## Crystals that contain antimony, calculated minimum direct gaps

For 16 crystals that contain antimony, the minimum direct gaps were computed at the HSE06@PBE level in GPAW and are listed here. The structures used here had been relaxed beforehand with PBEsol. We did not compute the mean atomic mass. It was obtained from the chemical formula.

| crystal | structure | mean atomic mass (u) | minimum direct gap (eV) |
|---|---|---|---|
| Ga5Sb4As | I-4 | 91.06 | 0.762 |
| KZnSb | P6_3mc | 75.41 | 1.019 |
| Al4Ga4SbP7 | Pm | 45.34 | 1.212 |
| LiSbS3 | R3c | 44.98 | 1.249 |
| Al2Ga2SbAs3 | Pm | 67.49 | 1.263 |
| Mg4SbNCl2 | I-4m2 | 37.99 | 1.485 |
| Al3GaSb4 | P-4m2 | 79.71 | 1.494 |
| GaBSbP | P3m1 | 58.32 | 1.546 |
| Al5InSb6 | Pm | 81.69 | 1.735 |
| BiSbS3 | Pnma | 85.38 | 1.740 |
| CaBe2Sb2 | P-3m1 | 60.32 | 1.789 |
| Rb2AgSb | Cmcm | 100.14 | 1.855 |
| NaLi2Sb | Heusler | 39.66 | 2.464 |
| Sb2O3 | Pccn | 58.30 | 2.800 |
| CsKAgSbCl6 | P4/nmm | 61.43 | 3.070 |
| Na3SbS3 | R3c | 40.99 | 3.477 |

- Across the table, the minimum direct gap gave no clear indication of the mean atomic mass.
- We split the table into the 5 crystals that contain gallium and the rest. Their mean minimum direct gaps were 1.255 eV and 2.062 eV.
- The minimum direct gap was largest for Na3SbS3 (3.477 eV) and smallest for Ga5Sb4As (0.762 eV).
- The minimum direct gap hardly separated Mg4SbNCl2 (1.485 eV) from Al3GaSb4 (1.494 eV). The mean atomic mass did: 37.99 u for Mg4SbNCl2, 79.71 u for Al3GaSb4.